### Maximum gap near the Fermi level and maximum atomic spin moment, calculated for zinc-doped crystals

Below are 9 zinc-doped crystals with their maximum gap near the Fermi level and maximum atomic spin moment. All values were calculated with r2SCAN using the unnamed plane-wave code. The geometries used were relaxed with PBE in advance.

| crystal | crystal structure | defect | max. gap near the Fermi level (eV) | max. spin moment of an atom (μB) |
|---|---|---|---|---|
| Al3GaO6 | Cm | Zn-doped, cell of 40 atoms | 4.38 | 0.11 |
| ScAlMgO4 | R3m | Zn-doped, cell of 28 atoms | 4.37 | 0.23 |
| YAlGaN3 | Cm | Zn-doped, cell of 36 atoms | 2.63 | 0.27 |
| Mg3BN3 | P6_3/mmc | Zn-doped, cell of 56 atoms | 1.83 | 0.12 |
| GaInO3 | C2/m | Zn-doped, cell of 30 atoms | 1.81 | 0.22 |
| In2O3 | Pbca | Zn-doped, cell of 40 atoms | 1.14 | 0.18 |
| NbFeO4 | I-4m2 | Zn-doped, cell of 48 atoms | 0.93 | 3.84 |
| AlGaCu2O4 | P-3m1 | Zn-doped, cell of 32 atoms | 0.91 | 0.10 |
| NaMnO2 | P2/c | Zn-doped, cell of 32 atoms | 0.49 | 3.23 |

The largest maximum atomic spin moment belongs to Zn-doped NbFeO4 and the smallest maximum atomic spin moment to Zn-doped AlGaCu2O4. In this table the maximum atomic spin moment and the maximum gap near the Fermi level show no clear relation. The 4 crystals that contain gallium have a mean maximum atomic spin moment of 0.18 μB, against 1.52 μB for the others.